**Calculated net spin moment per atom and band gap on the k-point mesh of crystals that contain oxygen**

We calculated the net spin moment per atom and band gap on the k-point mesh of 15 crystals that contain oxygen with r2SCAN in VASP and list the results below. All structures were first relaxed with PBE+U and then used for these calculations. Gaps under 0.1 eV are given as zero.

```
crystal      structure  net moment per atom (μB)  gap on the k-point mesh (eV)
Ca3CrRhO6         R-3c                     0.000                          1.93
SrNiBO4           Ccc2                     0.000                          1.21
V8Mn2O15F5        Amm2                     0.633                          0.00
Rb4NiO3            P-1                     0.250                          0.89
NaCo2SbO4       P4/nmm                     0.000                          1.20
TiMnO3             R-3                     0.000                          2.17
FeWSn2O6          C2/m                     0.000                          0.53
Na2Fe2C2O7       P-31c                     0.615                          0.17
Mn2TeO4         P2_1/c                     0.000                          0.98
Ba2VNiO6         Fm-3m                     0.100                          0.00
Sr5Cr4MoO15         P1                     0.001                          0.00
Sr2CrGaO5         Ima2                     0.000                          1.50
ZnCr4CuO8        F-43m                     0.786                          0.00
Rb2Li3CoO4        Ibam                     0.000                          0.72
Nb2Mn2Zn2O9      P-3c1                     0.000                          1.70
```

Crystals with a larger band gap on the k-point mesh tend to have a smaller net spin moment per atom. The trend does not hold for Na2Fe2C2O7 relative to Sr5Cr4MoO15. The band gap on the k-point mesh is larger for Na2Fe2C2O7 (0.17 eV) than for Sr5Cr4MoO15 (0.00 eV), while the net spin moment per atom is larger for Na2Fe2C2O7 (0.615 μB) than for Sr5Cr4MoO15 (0.001 μB).